The table below lists the volume per atom and Debye temperature of 14 crystals that contain lead. All values were calculated with PBEsol in Quantum ESPRESSO.

\begin{tabular}{lrrr}
\hline
crystal & structure & volume per atom (Å³) & elastic Debye temperature (K) \\
\hline
Pb2SeS & P4/mmm & 27.089 & 215 \\
GePbO4 & Cmmm & 11.687 & 384 \\
LaAlPbO4 & I4mm & 12.796 & 390 \\
SrGe2PbO6 & Fm-3m & 11.188 & 570 \\
PbO & P4\_2/mmc & 19.684 & 144 \\
Ge3PbO8 & Immm & 10.575 & 511 \\
Pd3Pb & Cu3Au type & 16.435 & 270 \\
PbS & NiAs type & 26.053 & 210 \\
Mg3PbSe4 & Pm-3m & 22.847 & 302 \\
LiPbH3 & cubic perovskite & 10.447 & 283 \\
Li2CuPb & F-43m & 16.025 & 258 \\
La3PbC & Pm-3m & 27.651 & 255 \\
CaPbTe2 & P4/mmm & 32.514 & 200 \\
Ba2TiPbO6 & Fm-3m & 13.993 & 467 \\
\hline
\end{tabular}

The volume per atom and the Debye temperature move mostly in opposite directions: a larger volume per atom usually goes with a lower Debye temperature. La3PbC and PbO go against this tendency: La3PbC has the larger volume per atom (27.651 Å³ against 19.684 Å³), yet its Debye temperature is higher, 255 K against 144 K. A mean volume per atom of 11.150 Å³ is found for the 3 crystals that contain germanium, compared with 20.503 Å³ for all others. Ge3PbO8 and LiPbH3 sit almost level in volume per atom (10.575 Å³ and 10.447 Å³), while their Debye temperature values, 511 K and 283 K, are well apart.